Longitudinal speed of sound and volume per atom across crystals of two elements

We calculate the longitudinal speed of sound and volume per atom of 9 crystals of two elements with SevenNet-l3i5 in SevenNet and collect the values in the table below.

```
crystal	longitudinal speed of sound (km/s)	volume per atom (Å³)
Au2Se3 (Fdd2)	2.12	24.746
TiH2 (I4/mmm)	7.17	7.176
In2Ni (I4/mcm)	3.62	18.681
IrPb (P6/mmm)	3.22	22.117
Sn2Te5 (C2/m)	2.17	34.837
Mo6C5 (C2/m)	6.35	11.283
Fe3Si (Pm-3n)	6.16	11.337
Al2Au (antifluorite)	4.18	18.571
Al7Pd3 (Im-3m)	5.56	17.056
```

The longitudinal speed of sound peaks at 7.17 km/s for TiH2 and bottoms out at 2.12 km/s for Au2Se3. In most pairs of crystals, the one with the larger volume per atom has the lower longitudinal speed of sound. Sn2Te5 and Au2Se3 go against this tendency: Sn2Te5 has the larger volume per atom (34.837 Å³ against 24.746 Å³), yet its longitudinal speed of sound is higher (2.17 km/s against 2.12 km/s).